**Table of elastic constant C33 and minimum optical phonon frequency for crystals that contain cadmium**

The following table contains calculated values: the elastic constant C33 and minimum optical phonon frequency of 8 crystals that contain cadmium, obtained with PET-MAD-S 1.6 in UPET 0.3.1.

```json
[
  {"crystal": "Li4CdP2 (R-3m)", "C33 (GPa)": 108.95, "min. optical phonon at Γ (cm⁻¹)": 70},
  {"crystal": "Cd2WGeO6 (R3)", "C33 (GPa)": 153.49, "min. optical phonon at Γ (cm⁻¹)": 91},
  {"crystal": "HgCdTe2 (P3m1)", "C33 (GPa)": 69.61, "min. optical phonon at Γ (cm⁻¹)": 26},
  {"crystal": "Zn3CdTe2Se2 (P3m1)", "C33 (GPa)": 99.55, "min. optical phonon at Γ (cm⁻¹)": 29},
  {"crystal": "ZnCd2N2 (I4/mmm)", "C33 (GPa)": 221.98, "min. optical phonon at Γ (cm⁻¹)": 78},
  {"crystal": "CdPbSe2 (P-4m2)", "C33 (GPa)": 48.87, "min. optical phonon at Γ (cm⁻¹)": 25},
  {"crystal": "MgCd3Se2S2 (P3m1)", "C33 (GPa)": 89.49, "min. optical phonon at Γ (cm⁻¹)": 31},
  {"crystal": "CsYCdN2 (P-4m2)", "C33 (GPa)": 58.42, "min. optical phonon at Γ (cm⁻¹)": 41}
]
```

A tendency can be seen in the table: a higher elastic constant C33 mostly comes with a higher minimum optical phonon frequency. Compare Zn3CdTe2Se2 with CsYCdN2. The elastic constant C33 is higher for Zn3CdTe2Se2 (99.55 GPa, against 58.42 GPa), while the minimum optical phonon frequency of Zn3CdTe2Se2 is lower (29 cm⁻¹, against 41 cm⁻¹). The highest elastic constant C33 is found for ZnCd2N2 and the lowest for CdPbSe2.